## Band gap and mean nearest-neighbour distance of films that contain chlorine

This table presents the band gap and mean nearest-neighbour distance of 13 films that contain chlorine. The values were computed with LDA using GPAW.

```
crystal          crystal structure                               film  band gap (eV)  mean nearest-neighbour distance (Å)
Li2LuCl5(100)                 I4/m                              8.1 Å          3.432                               2.3282
LiCl(110)                rock salt                              9.0 Å          4.915                               2.4028
KAuCl4(100)                 I4/mcm                             10.6 Å          1.420                               2.4151
CsLiGeCl6(111)                   –            11 Å, Li at the surface          1.738                               2.4260
Ge2Sn2Cl(0001)                   –  14 Å, H-capped, Cl at the surface          0.000                               2.4326
CsAgGeCl6(111)                   –            11 Å, Ag at the surface          1.385                               2.4339
TiBrCl(100)                 P4/nmm                              8.8 Å          0.000                               2.4796
NaTiAsCl(11-20)                R3m                              3.5 Å          0.000                               2.5368
Cs2GeCl6(111)                Fm-3m                             22.8 Å          1.937                               2.5583
Cs2SnCl6(111)                Fm-3m                             17.3 Å          2.484                               2.6696
Cs2TeCl6(111)                Fm-3m                             11.6 Å          2.428                               2.7409
CsICl2(11-20)                 R-3m                             12.0 Å          2.022                               2.7641
RbKCl2(110)                 P4/mmm                              6.3 Å          4.795                               3.0484
```

- The mean nearest-neighbour distance ranges from 2.3282 Å for Li2LuCl5(100) to 3.0484 Å for RbKCl2(110).
- The mean nearest-neighbour distance and the band gap show no evident connection across these crystals.
- A similar mean nearest-neighbour distance does not imply a similar band gap: LiCl(110) and CsLiGeCl6(111) have mean nearest-neighbour distances of 2.4028 Å and 2.4260 Å but band gaps of 4.915 eV and 1.738 eV.